**Volume per atom, band gap and bulk modulus computed for crystals that contain calcium**

VASP 6.6.1 was used to calculate the volume per atom, band gap and bulk modulus of 12 crystals that contain calcium with PBE, and the results were entered in the table.

| crystal | volume per atom (Å³) | band gap (eV) | bulk modulus (GPa) |
|---|---|---|---|
| CaCdAsBr (Pmm2) | 36.534 | 1.071 | 17.41 |
| CaCl2 (Pnnm) | 29.105 | 5.361 | 22.45 |
| Ca3GeO (Pm-3m) | 21.328 | 0.000 | 57.91 |
| Ca3SbAs (Pmm2) | 36.681 | 0.754 | 28.15 |
| CaGe2 (R-3m) | 24.030 | 0.000 | 49.69 |
| Ca3ZnO4 (P-6m2) | 15.658 | 2.081 | 89.16 |
| Sr2CaMgC4O12 (Pm) | 12.150 | 4.472 | 68.46 |
| CaHg (CsCl type) | 27.472 | 0.000 | 36.16 |
| CaTe2 (Pa-3) | 36.631 | 1.723 | 28.95 |
| CaAs2O6 (P-31m) | 12.007 | 3.288 | 116.16 |
| Ca3SbN (Pm-3m) | 23.148 | 0.412 | 57.62 |
| CaMg2AsN (C2/m) | 21.688 | 0.633 | 47.39 |

The bulk modulus ranged from 17.41 GPa for CaCdAsBr to 116.16 GPa for CaAs2O6. A larger volume per atom mostly went together with a lower bulk modulus. Not every crystal followed this tendency. Ca3SbAs, with a volume per atom of 36.681 Å³, had a larger volume per atom than CaCdAsBr (36.534 Å³), yet its bulk modulus of 28.15 GPa was higher than the 17.41 GPa of CaCdAsBr. For the 4 crystals that contain oxygen, the mean bulk modulus came to 82.92 GPa. The remaining crystals averaged 35.98 GPa. The band gaps from PBE were likely to be smaller than measured ones, which is usual for this method. The calculations did not settle whether each of these crystals can be made. Some of them exist only on paper.